**Computed volume per atom and density of selected crystals of space group R3m that contain carbon**

Table contents: volume per atom and density of 8 crystals of space group R3m that contain carbon, from PBE calculations performed with the unnamed code. Mean atomic mass is determined by the formula and was not computed.

\begin{tabular}{lrrr}
\hline
crystal & volume per atom (Å³) & density (g/cm³) & mean atomic mass (u) \\
\hline
TaMo2C3 & 16.68 & 6.79 & 68.1 \\
ZrC & 16.48 & 5.20 & 51.6 \\
Ti4C3 & 12.64 & 4.27 & 32.5 \\
SiC & 10.50 & 3.17 & 20.0 \\
Si5C3 & 12.96 & 2.83 & 22.1 \\
Si3C & 14.70 & 2.72 & 24.1 \\
B3C2 & 7.45 & 2.52 & 11.3 \\
KC & 40.67 & 1.04 & 25.6 \\
\hline
\end{tabular}

The largest volume per atom is found for KC, the smallest volume per atom for B3C2. The data show a general trend of mean atomic mass rising with volume per atom. Si3C deviates from this trend: its volume per atom (14.70 Å³) exceeds that of Ti4C3 (12.64 Å³), yet its mean atomic mass (24.1 u) is lower than that of Ti4C3 (32.5 u). A further deviation occurs for KC and ZrC. With volume per atom values of 40.67 Å³ and 16.48 Å³, KC has the larger volume per atom, yet its mean atomic mass (25.6 u) is lower than that of ZrC (51.6 u).